Crystals that contain tin: calculated formation energy, mean nearest-neighbour distance and density of states near the Fermi level

The table below lists the formation energy, mean nearest-neighbour distance and density of states near the Fermi level of 13 crystals that contain tin, all calculated with PBE in VASP 6.6.1.

```
crystal,formation energy (eV/atom),mean nearest-neighbour distance (Å),DOS within 0.2 eV of the Fermi level (states/eV per atom)
BaAl2SnO6 (P4/mmm),-2.225,2.032,0.238
BaAu2SnO4 (P-3m1),-1.005,2.098,0.704
ScMn5Sn2C2 (I4/mmm),-0.070,2.212,0.969
Cu2MoSnS6 (R3),-0.277,2.291,0.333
MnSnS3 (R3),-0.439,2.422,0.290
CoNiSn2 (Pmm2),0.034,2.554,0.587
Ge3Sn (R3m),0.045,2.555,0.080
Mn3Ni3Sn2 (Pm),-0.085,2.555,0.733
Mg2Ni2Sn (P4/mbm),-0.198,2.590,0.605
Ge3Sn5Pb2 (Cm),0.106,2.700,0.146
Cu3Ag3GeSn (Pmm2),0.077,2.722,0.270
CoCuAgSn (F-43m),0.211,2.722,0.721
CuAu5Sn2 (Pmm2),-0.054,2.796,0.295
```

- On the whole, crystals with a larger mean nearest-neighbour distance also tend to have a higher formation energy, although the trend is not without exceptions.
- A counterexample is Mg2Ni2Sn, whose mean nearest-neighbour distance (2.590 Å) is larger than that of CoNiSn2 (2.554 Å) but whose formation energy (-0.198 eV/atom) is lower than the value for CoNiSn2 (0.034 eV/atom).
- The same holds for CuAu5Sn2 relative to Ge3Sn5Pb2, where the mean nearest-neighbour distance is larger for CuAu5Sn2 (2.796 Å versus 2.700 Å) while the formation energy is lower for CuAu5Sn2, at -0.054 eV/atom against 0.106 eV/atom.
- Across the table, the formation energy ranges from -2.225 eV/atom for BaAl2SnO6 to 0.211 eV/atom for CoCuAgSn.